The table lists the calculated effective electron mass and band gap of 11 crystals that contain selenium. All values were obtained with PBE in Quantum ESPRESSO 7.5. Structural relaxation was done in advance, with PBEsol.

| crystal | structure | electron mass (mₑ) | band gap (eV) |
|---|---|---|---|
| GaAgTeSe | Cc | 0.05 | 0.311 |
| Ga2Tl2TeSeS2 | Pma2 | 0.32 | 0.347 |
| Pb2SeS | P-4m2 | 0.44 | 0.375 |
| NaLiSe2 | P6_3/mmc | 0.31 | 0.389 |
| CdPb3Se4 | R-3m | 0.13 | 0.417 |
| GaAsP2Se6 | P2_1 | 0.66 | 0.459 |
| RbNaLi2Se4 | P-6m2 | 0.58 | 0.667 |
| Zn4PbSe5 | R3m | 0.92 | 0.679 |
| RbLiSe2 | P6_3/mmc | 0.65 | 0.959 |
| Ca4SbAsSe | P3m1 | 0.83 | 1.169 |
| Cs4TiSe4 | P-43m | 1.76 | 2.194 |

The effective electron mass ranges from 0.05 mₑ for GaAgTeSe to 1.76 mₑ for Cs4TiSe4. As a tendency, the crystals with the larger band gaps also have the larger effective electron masses. The tendency does not hold for CdPb3Se4 compared with Ga2Tl2TeSeS2. Although the band gap of CdPb3Se4 is larger, at 0.417 eV against 0.347 eV, its effective electron mass of 0.13 mₑ is smaller than the 0.32 mₑ of Ga2Tl2TeSeS2.